Using Quantum ESPRESSO with revPBE, we obtained the volume per atom, band gap and density of 11 crystals that contain yttrium, listed below.

```
crystal               volume per atom (Å³)  band gap (eV)  density (g/cm³)
YAlO3 (R-3c)                          10.6          5.105            5.159
LaYAl2O6 (R32)                        11.0          4.629            5.705
LaYGa2O6 (P4/mmm)                     11.9          3.047            6.490
YAl2GaN4 (P-42m)                      12.9          1.759            4.335
YAl2N3 (P3m1)                         13.2          2.145            3.876
LuYO3 (P3m1)                          13.4          4.363            7.741
YInO3 (P3m1)                          13.5          1.807            6.171
LaYO3 (P3m1)                          15.5          4.090            5.911
YPtBi (half-Heusler)                  25.9          0.000           10.520
YMg (CsCl type)                       28.2          0.000            3.332
YBi (rock salt)                       32.3          0.000            7.653
```

YBi shows the largest volume per atom in the table, at 32.3 Å³, while YAlO3 shows the smallest, at 10.6 Å³. The volume per atom and the band gap broadly move in opposite directions: where the volume per atom is larger, the band gap is mostly smaller. The trend does not hold for LaYO3 and YAl2GaN4. Although LaYO3 has the larger volume per atom (15.5 Å³ versus 12.9 Å³), its band gap of 4.090 eV is larger than the 1.759 eV of YAl2GaN4. For the 6 crystals that contain oxygen, the volume per atom averages 12.7 Å³. The other crystals average 22.5 Å³.

revPBE usually gives volumes slightly larger than measured, and so densities slightly too low.